Films that contain manganese: density of states near the Fermi level and work function

Below are LDA results for 16 films that contain manganese. The calculations were run in SIESTA and give the density of states near the Fermi level and work function of each crystal. Structural relaxation was done separately, using PBEsol.

| crystal | crystal structure | film | DOS within 0.2 eV of the Fermi level (states/eV per atom) | work function (eV) |
|---|---|---|---|---|
| MnFeCo2(110) | P4mm | 5.1 Å | 1.604 | 4.68 |
| Mn3Sn(0001) | P6_3/mmc | 6.4 Å | 1.550 | 4.55 |
| MnFe2Co2(010) | Imm2 | 3.5 Å | 1.412 | 4.58 |
| MnFe2Ni3(001) | P2/m | 6.1 Å | 1.287 | 4.95 |
| Mn2Sb(100) | P4/nmm | 9.7 Å | 1.094 | 4.25 |
| Mn2AlW(110) | Heusler | 4.1 Å | 1.039 | 4.79 |
| CaMn2Sb2(11-20) | P-3m1 | 8.3 Å | 1.025 | 3.90 |
| MnCoAs(100) | Pmm2 | 5.3 Å | 0.951 | 4.27 |
| MnAlGe(100) | P4/nmm | 3.8 Å | 0.875 | 4.51 |
| TiMnGa2(110) | Pmmm | 6.6 Å | 0.854 | 4.48 |
| Mn2ZnAl(110) | P4/mmm | 5.7 Å | 0.847 | 4.19 |
| CaMnZn2(100) | P4/nmm | 8.1 Å | 0.836 | 1.88 |
| MnAlNi2(110) | Heusler | 6.1 Å | 0.638 | 4.78 |
| Mn2Ga5(100) | P4/mbm | 8.7 Å | 0.501 | 4.29 |
| MnFe2Ni3B6(010) | – | 9 Å, Mn at the surface | 0.450 | 5.17 |
| MnCoB4(110) | Pmm2 | 7.1 Å | 0.431 | 5.34 |

The work function of MnCoB4(110) is the largest in this set, at 5.34 eV. At the other end, CaMnZn2(100) has a work function of 1.88 eV. Knowing the density of states near the Fermi level of a crystal in this table does not help predict its work function.